Sheets that contain gallium: calculated ionisation energy and band gap

The following values of ionisation energy and band gap were obtained from r2SCAN+rVV10 calculations in VASP for 7 sheets that contain gallium. The crystal structures had been relaxed with r2SCAN+D3(BJ) before these calculations.

```
crystal	form	ionisation energy (eV)	band gap (eV)
Ga5InTe6	2 layers	5.15	1.2
Ga2In4TeSe5	single layer	5.75	1.5
GaInSe2	2 layers	5.74	1.5
Al2GaTe3	single layer	5.19	2.0
GaS	2 layers	6.13	2.5
GaSe	single layer	6.08	2.5
Ga2SeS	single layer	6.21	2.7
```

In most cases, the crystals with a larger band gap are also those with a higher ionisation energy. One exception concerns Al2GaTe3 and Ga2In4TeSe5. The band gap is larger for Al2GaTe3 (2.0 eV) than for Ga2In4TeSe5 (1.5 eV), while the ionisation energy of Al2GaTe3, at 5.19 eV, is lower than that of Ga2In4TeSe5, at 5.75 eV. Of all crystals listed, Ga2SeS has the highest ionisation energy (6.21 eV), while Ga5InTe6 has the lowest (5.15 eV).